### Volume per atom and density in crystals of four elements

This table gives calculated volume per atom and density of 6 crystals of four elements. The calculations were done with PET-OMat-S in UPET 0.3.1. The mean atomic mass is not a calculated result. It follows from the chemical formula.

```json
[
  {"crystal": "ZrTa2WC4", "structure": "Cmmm", "volume per atom (Å³)": 11.39, "mean atomic mass (u)": 85.6, "density (g/cm³)": 12.5},
  {"crystal": "CoNi7Si3Ge", "structure": "Pm", "volume per atom (Å³)": 11.15, "mean atomic mass (u)": 52.2, "density (g/cm³)": 7.8},
  {"crystal": "Li2Al4NiPt", "structure": "R-3m", "volume per atom (Å³)": 13.42, "mean atomic mass (u)": 46.9, "density (g/cm³)": 5.8},
  {"crystal": "GaIn2SbP2", "structure": "P3m1", "volume per atom (Å³)": 27.59, "mean atomic mass (u)": 80.5, "density (g/cm³)": 4.8},
  {"crystal": "Ba2Sr2TeSe3", "structure": "P4/mmm", "volume per atom (Å³)": 36.33, "mean atomic mass (u)": 101.8, "density (g/cm³)": 4.7},
  {"crystal": "Al4SbAs2P", "structure": "Cm", "volume per atom (Å³)": 24.37, "mean atomic mass (u)": 51.3, "density (g/cm³)": 3.5}
]
```

No crystal in the table exceeds the volume per atom of Ba2Sr2TeSe3, 36.33 Å³, and none falls below that of CoNi7Si3Ge, 11.15 Å³. In general, the density decreases as the volume per atom increases, though not in every case. ZrTa2WC4 and CoNi7Si3Ge go against this. ZrTa2WC4 has the larger volume per atom (11.39 Å³ against 11.15 Å³), yet its density, 12.5 g/cm³, is higher than that of CoNi7Si3Ge, 7.8 g/cm³. The higher density of ZrTa2WC4 comes from the mass of its atoms. They weigh 85.6 u on average, against 52.2 u for CoNi7Si3Ge. This more than offsets the larger volume per atom of ZrTa2WC4, because density is mean atomic mass over volume per atom.